Crystals of three elements: maximum zone-centre phonon frequency without LO shift and volume per atom

Listed here are 7 crystals of three elements together with their maximum zone-centre phonon frequency without LO shift and volume per atom. The values were computed with r2SCAN in GPAW 26.7.0.

```
crystal            max. phonon at Γ, no LO shift (cm⁻¹)  volume per atom (Å³)
NaAlTe2 (I-42d)                                     331                  33.8
Y2H2C (I-4m2)                                      1524                  21.6
Al2CuRu (P4/mmm)                                    362                  13.1
SrAuSi3 (I4mm)                                      351                  19.5
Li2MgPb (Heusler)                                   322                  19.5
LiInTe2 (I4/mcm)                                    195                  29.9
GaAlAs2 (P-3m1)                                     289                  18.7
```

The maximum zone-centre phonon frequency without LO shift ranges from 195 cm⁻¹ for LiInTe2 to 1524 cm⁻¹ for Y2H2C. No clear connection between the maximum zone-centre phonon frequency without LO shift and the volume per atom is apparent in these data.